**The electron affinity, ionisation energy and band gap of sheets that contain antimony**

Here are 8 sheets that contain antimony, each with its electron affinity, ionisation energy and band gap as calculated by PBE+D3. The calculations were run in Quantum ESPRESSO 7.5. These calculations start from structures that had already been relaxed, using PBE+D3(BJ) rather than the method applied here.

```
crystal            form  electron affinity (eV)  ionisation energy (eV)  band gap (eV)
BiSbI6     single layer                     3.9                    6.20          2.308
BiSbTe3    single layer                     4.2                    5.04          0.834
SbBr3          2 layers                     4.2                    6.59          2.365
Bi3SbTe6   single layer                     4.3                    5.22          0.936
BiSbTe2Se      2 layers                     4.4                    4.88          0.433
Sb2TeSe2       2 layers                     4.6                    5.07          0.440
BiSbTeSe2      3 layers                     4.8                    5.26          0.485
Sb2S3          2 layers                     5.1                    5.61          0.487
```

As a rule of thumb, the ionisation energy follows the band gap here. A crystal whose band gap is larger mostly has an ionisation energy that is higher. Compare BiSbTe3 and BiSbTeSe2: the band gap is larger for BiSbTe3 (0.834 eV, against 0.485 eV), while the ionisation energy is lower (5.04 eV, against 5.26 eV). If we separate the 5 crystals that contain tellurium from the rest, the mean ionisation energy comes to 5.09 eV for that group and 6.13 eV for the others. The ionisation energy ranges from 4.88 eV for BiSbTe2Se up to 6.59 eV for SbBr3.